Calculated isotopically pure lattice thermal conductivity at 300 K, elastic constant C13, Poisson's ratio and lattice parameter a of crystals of space group P3m1 that contain phosphorus

For 9 crystals of space group P3m1 that contain phosphorus, the isotopically pure lattice thermal conductivity at 300 K, elastic constant C13, Poisson's ratio and lattice parameter a were calculated with PET-MAD-S 1.6. The program used was UPET 0.3.1. The table below shows the results.

| crystal | lattice thermal conductivity at 300 K, single isotopes (W/(m K)) | C13 (GPa) | Poisson's ratio | a (Å) |
|---|---|---|---|---|
| Al2BSbP2 | 63.51 | 37.16 | 0.2404 | 3.81 |
| Al2BAsP2 | 60.55 | 43.85 | 0.2342 | 3.71 |
| Al2GaP3 | 51.20 | 38.15 | 0.2501 | 3.87 |
| Ga2InP3 | 39.06 | 36.37 | 0.2602 | 3.96 |
| AlGa5As2P4 | 29.01 | 26.64 | 0.2415 | 3.89 |
| Ga3SbAsP | 21.61 | 29.82 | 0.2426 | 4.06 |
| AlIn5As2P4 | 13.72 | 28.83 | 0.2870 | 4.15 |
| In3SbAsP | 11.69 | 31.99 | 0.3027 | 4.36 |
| In6SbAs3P2 | 11.45 | 32.35 | 0.3019 | 4.30 |

Of all crystals in the table, In3SbAsP has the highest Poisson's ratio and Al2BAsP2 the lowest. When the crystals are compared by Poisson's ratio, those with a higher Poisson's ratio mostly also have a larger lattice parameter a. The tendency does not hold for Al2GaP3 and AlGa5As2P4. For Al2GaP3, the Poisson's ratio is 0.2501 and the lattice parameter a is 3.87 Å. For AlGa5As2P4, they are 0.2415 and 3.89 Å. So Al2GaP3 has the higher Poisson's ratio but the smaller lattice parameter a. The mean Poisson's ratio is 0.2879 for the 4 crystals that contain indium and 0.2418 for the crystals that do not. Some of these crystals exist only on paper. Calculations like these do not show which of them can be made.